## Calculated change in volume per atom, substitution energy and distance to the site's neighbours of point defects in crystals that contain gallium

The table below lists the change in volume per atom, substitution energy and distance to the site's neighbours of 13 point defects in crystals that contain gallium, all calculated with PET-OMat-S in UPET.

| crystal | crystal structure | defect | change in volume (%) | substitution energy (eV) | mean distance to neighbours (Å) |
|---|---|---|---|---|---|
| Ga2InN3 | P6_3mc | Fe-doped, cell of 36 atoms | 0.23 | 2.1 | 2.039 |
| AlGaPN | R3m | Se-doped, cell of 28 atoms | 1.22 | −0.4 | 2.431 |
| Ga4FeAgSe8 | C2 | Br-doped, cell of 28 atoms | 1.72 | −0.4 | 2.778 |
| Al4GaN5 | R3m | Ge-doped, cell of 40 atoms | −0.50 | 0.8 | 1.896 |
| La6GaAs | P4/mmm | Si-doped, cell of 32 atoms | 0.10 | 1.0 | 3.414 |
| GaIn2SbP2 | P3m1 | Pb-doped, cell of 24 atoms | 3.53 | 0.9 | 2.776 |
| MgGa2SnAs4 | I-42m | Al-doped, cell of 32 atoms | −0.14 | −0.3 | 2.505 |
| Ga2AsP | P3m1 | Se-doped, cell of 36 atoms | 1.24 | 0.0 | 2.591 |
| Al4GaP5 | I-4 | Ge-doped, cell of 30 atoms | 1.37 | 2.2 | 2.437 |
| CaGa2O4 | spinel | Cd-doped, cell of 28 atoms | −0.50 | 3.5 | 2.171 |
| Li2AlGaO4 | C2/m | Zn-doped, cell of 32 atoms | 0.68 | 2.7 | 2.089 |
| Ga2S3 | Cc | Hg-doped, cell of 40 atoms | 1.23 | 2.1 | 2.571 |
| Ti2GaC | P6_3/mmc | N-doped, cell of 32 atoms | −0.65 | −1.9 | 2.104 |

Plotting the substitution energy against the distance to the site's neighbours for these crystals would give a scatter with no clear trend. The distance to the site's neighbours of Se-doped AlGaPN (2.431 Å) is close to that of Ge-doped Al4GaP5 (2.437 Å), but the substitution energy is not: −0.4 eV for Se-doped AlGaPN, 2.2 eV for Ge-doped Al4GaP5. Each defect carries no charge, and its energy assumes that atoms are exchanged with the pure elements.